Results for crystals of space group P3m1: volume per atom and Debye temperature

Listed below are 8 crystals of space group P3m1 together with their volume per atom and Debye temperature. Each value comes from a calculation with PBE in VASP.

| crystal | volume per atom (Å³) | elastic Debye temperature (K) |
|---|---|---|
| TaVC | 12.530 | 481.64 |
| SiGe2 | 22.537 | 410.80 |
| MgZn2SeS2 | 22.274 | 312.12 |
| Mg4TeSeS2 | 26.552 | 263.48 |
| MgZnCdSe3 | 26.726 | 221.77 |
| Mg2Hg2SeS3 | 25.892 | 205.75 |
| CuAgCl2 | 23.210 | 142.87 |
| Hg4Te3Se | 35.402 | 131.62 |

The largest volume per atom in the table belongs to Hg4Te3Se (35.402 Å³), and the smallest belongs to TaVC (12.530 Å³). In most cases, a higher Debye temperature goes together with a smaller volume per atom. Compare Mg4TeSeS2 and CuAgCl2: the Debye temperature is higher for Mg4TeSeS2 (263.48 K as opposed to 142.87 K), yet the volume per atom of Mg4TeSeS2 is larger, at 26.552 Å³ against 23.210 Å³. The 5 crystals that contain selenium have a mean volume per atom of 27.369 Å³. For the others, the mean is 19.426 Å³.